# Crystals of three elements: Debye temperature and Young's modulus

The Debye temperature and Young's modulus of 12 crystals of three elements were obtained from PET-OMAD-S calculations run in UPET 0.3.1, and the results are tabulated here.

```
crystal           elastic Debye temperature (K)  Young's modulus (GPa)
NaInS2 (I-42d)                            173.8                  20.75
RbKH2 (R-3m)                              226.6                  20.78
Hg5Te4S (Imm2)                            132.7                  34.31
Pb3Te2S (P-3m1)                           162.7                  50.35
Cu3AuSn4 (C2/m)                           226.6                  82.19
CaPd2P2 (Fmmm)                            373.5                 136.07
Si14GeC (P-42m)                           572.3                 140.31
Pt6Si2Ge (Cmcm)                           260.1                 158.01
WSeO6 (P4mm)                              481.7                 163.57
ZrMoSi (Fmmm)                             466.7                 236.82
PtWMo2 (P4/mmm)                           359.5                 296.51
HfTa2C3 (P2_1/m)                          507.1                 418.78
```

In most cases, a higher Young's modulus went with a higher Debye temperature. The tendency did not hold for PtWMo2 and Si14GeC. PtWMo2 had a Young's modulus of 296.51 GPa and a Debye temperature of 359.5 K, while Si14GeC had 140.31 GPa and 572.3 K, so the higher Young's modulus came with the lower Debye temperature. Averaged over the 3 crystals that contain sulfur, the Young's modulus was 35.14 GPa. For the rest it was 183.67 GPa. The Young's modulus ranged from 20.75 GPa for NaInS2 to 418.78 GPa for HfTa2C3.